Table of mean nearest-neighbour distance, density and degree of spin polarisation near the Fermi level for crystals with the fcc structure

The table lists the mean nearest-neighbour distance, density and degree of spin polarisation near the Fermi level of 6 crystals with the fcc structure, calculated with PBEsol in VASP.

```
crystal  mean nearest-neighbour distance (Å)  density (g/cm³)  degree of spin polarisation (%)
Gd                                    3.5042             8.58                            37.15
Nd                                    3.3733             8.82                            79.77
Er                                    3.4998             9.16                            87.06
Ni                                    2.4483             9.39                            79.52
Co                                    2.4474             9.43                            73.67
Pr                                    3.1776            10.31                            68.95
```

In general, the density is lower where the mean nearest-neighbour distance is larger. Er and Nd run against this tendency. The mean nearest-neighbour distance is 3.4998 Å for Er and 3.3733 Å for Nd, but the density of Er, 9.16 g/cm³, is higher than that of Nd, 8.82 g/cm³.